The table below lists change in volume per atom and density of states near the Fermi level for 13 point defects in crystals that contain sulfur, all calculated with GFN1-xTB in tblite.

```
crystal,crystal structure,defect,change in volume (%),DOS within 0.4 eV of the Fermi level (states/eV per atom)
ReW3S8,Pmm2,6.25% Cl,1.8,0.2
NbW3S8,Imm2,6.25% Cl,0.5,0.2
ReMo3S8,Pmm2,6.25% Cl,1.7,0.3
TaW2MoS8,P-6m2,"As-doped, cell of 36 atoms",-1.7,0.3
NbWMo2S8,Pmm2,"Se-doped, cell of 24 atoms",0.5,0.3
TaW3S8,P-6m2,4.17% Sb,-1.3,0.3
TaMo3S8,P-6m2,"P-doped, cell of 36 atoms",-1.0,0.4
Mo6SnS8,R-3,12.5% Se,1.5,0.6
NbMoS4,P-6m2,"As-doped, cell of 24 atoms",-3.1,0.6
TiMoS4,P-6m2,"V-doped, cell of 24 atoms",-2.7,0.7
Nb3S4,P6_3/m,"Mo-doped, cell of 28 atoms",0.0,0.8
TiS,WC type,"Pb-doped, cell of 36 atoms",3.6,2.5
Ti3SeS2,P-6m2,"Hf-doped, cell of 24 atoms",3.7,2.6
```

For density of states near the Fermi level, the mean is 1.9 states/eV per atom across the 3 crystals that contain titanium and 0.4 states/eV per atom across the others. Knowing the density of states near the Fermi level of a crystal here tells you little about its change in volume per atom.